**Record of longitudinal speed of sound, band gap, elastic constant C44 and elastic constant C11 for crystals that contain oxygen**

Below: longitudinal speed of sound, band gap, elastic constant C44 and elastic constant C11 for 9 crystals that contain oxygen, as calculated with PBEsol in the unnamed code.

```
crystal             longitudinal speed of sound (km/s)  band gap (eV)  C44 (GPa)  C11 (GPa)
GeO2 (P3_221)                                    4.049          3.359         31       55.5
Sc3InO (Pm-3m)                                   6.228          0.000         73      196.5
LiBiO3 (R-3c)                                    5.253          0.708         80      206.5
CdO (rock salt)                                  5.051          0.000         47      213.9
Na2TaNbO6 (R3)                                   6.072          2.692         54      232.3
ScHfTaO6 (P4_2nm)                                6.708          3.466         96      268.7
Ba3Ti2SnO9 (P-3m1)                               6.911          2.571        105      316.9
Ba2CaTi3O9 (P-3m1)                               7.753          1.820        103      339.3
Ba2ZrTaO6 (Fm-3m)                                6.296          0.000         73      348.1
```

Across these crystals, the band gap showed no clear dependence on the elastic constant C44.

The band gaps were calculated with PBEsol, which usually gives smaller values than measurement.